The effective hole mass, minimum direct gap, density and mean nearest-neighbour distance of 13 crystals that contain oxygen are listed in the table below. All values were calculated at the PBE+U level with the unnamed plane-wave code.

```
crystal             hole mass (mₑ)  minimum direct gap (eV)  density (g/cm³)  mean nearest-neighbour distance (Å)
La2ZrPbO6 (R-3)              0.939                    2.764             6.65                                 2.22
Ba2TiPbO6 (P4/mmm)           1.291                    1.051             7.11                                 2.21
La2HfPbO6 (R-3)              0.970                    2.781             7.57                                 2.21
La2SnPbO6 (R-3)              1.886                    2.997             7.01                                 2.21
SrCaZr2O6 (Cmmm)             1.288                    3.364             4.87                                 2.19
ZrTiPb2O6 (I4/m)             0.728                    2.415             8.00                                 2.14
La2TiPbO6 (R-3)              0.952                    2.365             6.75                                 2.13
SrCaTi2O6 (Cmmm)             1.140                    2.589             4.44                                 2.09
ZrGeO4 (Cmmm)                1.768                    1.322             5.50                                 1.96
HfGeO4 (Cmmm)                1.771                    1.500             7.70                                 1.96
Zr2HfSiO8 (Cmm2)             2.426                    2.566             6.14                                 1.94
Zr2TiSiO8 (Cmm2)             2.427                    2.346             4.80                                 1.91
Zr2SiGeO8 (Cmm2)             2.147                    2.485             5.22                                 1.89
```

- In most cases, the mean nearest-neighbour distance is smaller where the effective hole mass is larger.
- An exception is found for La2SnPbO6 and SrCaTi2O6. The effective hole mass of La2SnPbO6 is larger (1.886 mₑ against 1.140 mₑ), yet its mean nearest-neighbour distance is larger (2.21 Å against 2.09 Å).
- Averaged over the 3 crystals that contain silicon, the effective hole mass is 2.333 mₑ. For the rest of the table, the average is 1.273 mₑ.
- The smallest effective hole mass is obtained for ZrTiPb2O6, with 0.728 mₑ, and the largest for Zr2TiSiO8, with 2.427 mₑ.